# Results for crystals of space group P-4m2: mean nearest-neighbour distance, lattice parameter c and density

Below you find the mean nearest-neighbour distance, lattice parameter c and density for 6 crystals of space group P-4m2. The numbers are calculated values. We used r2SCAN in the unnamed plane-wave code. The mean atomic mass is listed for comparison. It is worked out from the formula alone.

| crystal | mean nearest-neighbour distance (Å) | mean atomic mass (u) | c (Å) | density (g/cm³) |
|---|---|---|---|---|
| In2SbAs | 2.7143 | 106.6 | 6.337 | 5.57 |
| TaSiC2 | 1.9682 | 58.3 | 4.757 | 7.84 |
| HfSiC2 | 1.9967 | 57.6 | 4.797 | 7.33 |
| ZrHfO4 | 2.0665 | 55.6 | 5.215 | 8.25 |
| ZrSiC2 | 2.0032 | 35.8 | 4.845 | 4.48 |
| TiSiC2 | 1.9415 | 25.0 | 4.617 | 3.54 |

Of all crystals here, In2SbAs has the largest lattice parameter c: 6.337 Å. TiSiC2 has the smallest lattice parameter c: 4.617 Å. In this table the mean nearest-neighbour distance and the lattice parameter c give one and the same order. No crystal is out of line. Going down a group gives the series TiSiC2 4.617 Å, ZrSiC2 4.845 Å, HfSiC2 4.797 Å. The lattice parameter c changes direction along the way.